**Calculated band gap, ionisation energy and electron affinity of films with (001) faces**

We report the band gap, ionisation energy and electron affinity of 6 films with (001) faces. The values were obtained from PBE+rVV10L calculations in VASP. All structures were first relaxed with PBEsol, a method other than the one used here.

| crystal | crystal structure | film | band gap (eV) | ionisation energy (eV) | electron affinity (eV) |
|---|---|---|---|---|---|
| BaSe(001) | rock salt | 6.6 Å | 2.02 | 4.18 | 2.157 |
| CdS2(001) | Pa-3 | 6.3 Å | 1.25 | 5.13 | 3.886 |
| MgZr2O5(001) | Cmcm | 10.4 Å | 3.69 | 5.37 | 1.679 |
| GeO2(001) | rutile | 4.3 Å | 0.56 | 6.86 | 6.303 |
| ZrGeO4(001) | I4_1/a | 5.3 Å | 3.61 | 7.41 | 3.798 |
| SiO2(001) | P4_32_12 | 5.3 Å | 3.24 | 7.90 | 4.656 |

Crystals with a larger electron affinity tend to have a smaller band gap. ZrGeO4(001) and BaSe(001) run against this tendency. ZrGeO4(001) has the larger electron affinity of the two (3.798 eV against 2.157 eV), yet its band gap is larger (3.61 eV against 2.02 eV).